This entry recorded the density and mean nearest-neighbour distance of 9 crystals of space group P3m1 that contain silicon. All values were calculated at the PET-OMAD-S level with UPET.

```
crystal,density (g/cm³),mean nearest-neighbour distance (Å)
Si3C,2.756,2.022
ZrSi3Ge4,4.218,2.426
SiGe2C,4.725,2.102
SiGe2Sn,4.904,2.494
SiGe7,4.979,2.433
HfSi4C5,5.111,1.913
TaSi5Ge3C3,5.140,2.058
NbSiGeC,5.295,2.095
Ni2AuPtSi2,11.470,2.323
```

Sorting the crystals by density left their values of mean nearest-neighbour distance without any clear pattern. No crystal in the table exceeded Ni2AuPtSi2 in density, which came to 11.470 g/cm³, and none fell below Si3C, at 2.756 g/cm³.